## Maximum atomic spin moment and density of states near the Fermi level, single layers

11 single layers. Columns: maximum atomic spin moment and density of states near the Fermi level. Values calculated with rSCAN, run in GPAW 26.7.0. Crystal structures were relaxed with PBEsol before these calculations.

```
crystal,max. spin moment of an atom (μB),DOS within 0.2 eV of the Fermi level (states/eV per atom)
Fe2AsI,2.73,0.52
VClO,1.81,0.35
FeBr2,3.47,0.72
CrPbTe3,2.92,0.30
CdFePBr,2.84,0.17
MnPSe3,4.22,0.12
Ni2AsI,0.66,0.75
FeCoO4,2.36,0.29
FeRhO4,2.39,0.40
MnPTe3,2.89,0.78
MnFePBr,2.78,0.66
```

MnPSe3 has the largest maximum atomic spin moment in the table, 4.22 μB. Ni2AsI has the smallest, 0.66 μB. No clear relation between maximum atomic spin moment and density of states near the Fermi level in this table. CdFePBr and MnPTe3 match closely in maximum atomic spin moment (2.84 μB vs 2.89 μB) while differing in density of states near the Fermi level (0.17 states/eV per atom vs 0.78 states/eV per atom).